## Calculated minimum direct gaps of crystals of space group Pm

The table lists the minimum direct gaps of 9 crystals of space group Pm, calculated with PBE in GPAW 26.7.0. The crystal structures were relaxed beforehand with PBEsol. The mean atomic mass is simply worked out from the formula, not obtained from the calculations.

```
crystal     minimum direct gap (eV)  mean atomic mass (u)
MgZn2CdTe4                    1.287                  97.2
LiScNbAlO6                    3.896                  26.8
ZrSi2GeO8                     1.619                  29.0
Al2In2AsP3                    1.112                  56.4
Cd3HgSe4                      0.237                 106.7
CdPbTe2O6                     1.781                  67.1
Si5GeN8                       4.268                  23.2
CdPbS2O6                      3.245                  48.0
CdPbSe2O6                     3.085                  57.4
```

Crystals with a larger minimum direct gap tend to have a lower mean atomic mass, though not without exception. Not every pair follows the tendency. CdPbTe2O6 has the larger minimum direct gap (1.781 eV, compared with 1.112 eV for Al2In2AsP3), yet its mean atomic mass is higher (67.1 u, compared with 56.4 u).